The numbers in this table are calculated, not measured: density of states near the Fermi level and substitution energy for 9 point defects in crystals that contain titanium, from PBEsol runs in SIESTA.

```
crystal	crystal structure	defect	DOS within 0.4 eV of the Fermi level (states/eV per atom)	substitution energy (eV)
Ti8C5	R-3m	F-doped, cell of 26 atoms	0.504	-2.40
Ti8Si7Ge	Pmmm	As-doped, cell of 32 atoms	0.585	0.22
TiMoN2	C2/m	V-doped, cell of 32 atoms	0.380	-1.06
TiRu3O8	Cmmm	Cl-doped, cell of 24 atoms	0.591	2.36
LiTiO2	R-3m	Zn-doped, cell of 28 atoms	0.352	2.98
TiAl3Cu	P3m1	Rh-doped, cell of 30 atoms	0.580	-1.66
ZrHfTiN3	P3m1	F-doped, cell of 24 atoms	0.364	1.38
Ti4AlGaC2	P-6m2	B-doped, cell of 32 atoms	0.408	1.54
ZrTi2PtSi4	Pm	Au-doped, cell of 32 atoms	0.577	1.39
```

Sorting by substitution energy leaves the density of states near the Fermi level column without any clear trend. The density of states near the Fermi level of Cl-doped TiRu3O8 is highest in the table at 0.591 states/eV per atom, while that of Zn-doped LiTiO2 is lowest at 0.352 states/eV per atom. All defects here are neutral. Their energies refer to atoms exchanged with the pure elements.